# Maximum zone-centre phonon frequency without LO shift, elastic constant C11 and shear modulus of crystals of space group P-6m2

The maximum zone-centre phonon frequency without LO shift, elastic constant C11 and shear modulus given here for 18 crystals of space group P-6m2 are results of MACE-MPA-0 calculations run in MACE 0.3.16.

```
crystal,"max. phonon at Γ, no LO shift (cm⁻¹)",C11 (GPa),shear modulus (GPa)
WMo2N3,643.4,707,216
PtRu5,221.1,611,175
TiNb2N3,563.8,602,144
NiPtIr6,185.9,562,119
Ru6WMo,192.8,539,162
Co6WMo,250.8,459,135
NbRu6Mo,195.6,455,128
VReB4,652.0,432,160
V2SiS2N2,639.4,266,67
MgGeN2,641.0,197,65
Fe3Ni3Sn2,218.9,197,52
Al6CoNi,405.6,175,35
GaInBi2O6,593.7,175,45
Ti4AlInP2,384.3,160,54
Lu2ScGaS6,365.8,102,23
CaMg4Sc,295.3,68,20
GaInBi2Se6,205.0,57,9
Na3BrCl2,252.3,36,8
```

The highest elastic constant C11 in the table belongs to WMo2N3, at 707 GPa, and the lowest to Na3BrCl2, at 36 GPa. As a tendency, the elastic constant C11 increases with the shear modulus. An exception appears when VReB4 is compared with NiPtIr6. With a shear modulus of 160 GPa against 119 GPa, VReB4 has the higher shear modulus, while its elastic constant C11 (432 GPa) is lower than that of NiPtIr6 (562 GPa).